**Band gaps of crystals of three elements**

We calculate the band gaps of 9 crystals of three elements. We use PBEsol and run the calculations in Quantum ESPRESSO 7.5. The table below shows the results. We take the structures as relaxed with r2SCAN. The formula fixes the mean atomic mass. The calculations do not produce it.

```
crystal    structure  band gap (eV)  mean atomic mass (u)
Cu2SnS3         Imm2          0.000                 57.00
Si5Ge3C4          Pm          0.000                 33.86
Ta2NbN3          R32          0.000                 82.80
LaAuGe        P6_3mc          0.000                136.17
ZrSiC2          P3m1          0.574                 35.83
Al2InP3         Pmm2          1.378                 43.62
Hf3Si3N8        Imm2          1.499                 52.27
Si5Ge7N16         P1          3.262                 31.18
K2SiF6         Fm-3m          7.590                 24.47
```

The band gap and the mean atomic mass tend to move in opposite directions. A larger band gap usually goes with a lower mean atomic mass. An exception is Hf3Si3N8 against Si5Ge3C4: Hf3Si3N8 has the larger band gap of the two (1.499 eV against 0.000 eV), yet its mean atomic mass of 52.27 u is higher than that of Si5Ge3C4 (33.86 u). The mean band gap is 2.585 eV for the 5 crystals that contain silicon and 0.344 eV for all others.